Calculated transverse speed of sound, longitudinal speed of sound, bulk modulus and mean nearest-neighbour distance of crystals that contain hydrogen

For 15 crystals that contain hydrogen, the transverse speed of sound, longitudinal speed of sound, bulk modulus and mean nearest-neighbour distance listed here come from calculations with MACE-MPA-0, carried out in MACE.

| crystal | transverse speed of sound (km/s) | longitudinal speed of sound (km/s) | bulk modulus (GPa) | mean nearest-neighbour distance (Å) |
|---|---|---|---|---|
| NbH2 (fluorite) | 2.932 | 6.786 | 231.0 | 1.9714 |
| Zr4H7O (P-43m) | 2.932 | 6.216 | 152.2 | 2.1058 |
| ZrVH4 (R-3m) | 3.037 | 6.358 | 143.5 | 1.8959 |
| TiInH2O4 (Pm) | 3.522 | 6.292 | 112.3 | 1.4398 |
| Th2InH4 (I4/mcm) | 2.394 | 4.236 | 100.4 | 2.2607 |
| Th2GaH4 (I4/mcm) | 2.431 | 4.279 | 99.1 | 2.2497 |
| YBiH2O4 (Pm) | 2.516 | 4.811 | 90.9 | 1.6504 |
| CuSiH2O4 (Pm) | 3.691 | 6.069 | 76.8 | 1.3687 |
| MgWH2O5 (P-1) | 2.566 | 4.682 | 56.1 | 1.5627 |
| Mg2WMoH4O10 (P1) | 2.739 | 4.964 | 53.0 | 1.5573 |
| BaCaLi2H6 (Fm-3m) | 4.146 | 6.432 | 52.7 | 2.0881 |
| LiCdH2 (P4/mmm) | 1.860 | 3.637 | 35.5 | 2.1359 |
| KMgHBr2 (Pmmm) | 2.377 | 4.034 | 27.2 | 2.5623 |
| LiCuH2 (R-3m) | 2.424 | 4.022 | 26.9 | 1.6408 |
| CsSbH2O4 (P2_1) | 1.442 | 2.747 | 17.0 | 1.5252 |

As a rule, crystals with a higher longitudinal speed of sound here also have a higher bulk modulus, though the pattern is not without exceptions. Not every crystal follows suit. Although BaCaLi2H6 exceeds Th2InH4 in longitudinal speed of sound, with 6.432 km/s against 4.236 km/s, its bulk modulus of 52.7 GPa is lower than that of Th2InH4, which is 100.4 GPa.

ZrVH4 and BaCaLi2H6 are almost identical in longitudinal speed of sound, at 6.358 km/s and 6.432 km/s, yet their bulk modulus differs clearly: 143.5 GPa against 52.7 GPa. Among the 3 entries that contain lithium, the mean bulk modulus is 38.4 GPa, while for the others it is 96.6 GPa. The highest bulk modulus in the table belongs to NbH2, at 231.0 GPa, while CsSbH2O4 sits at the other end with 17.0 GPa.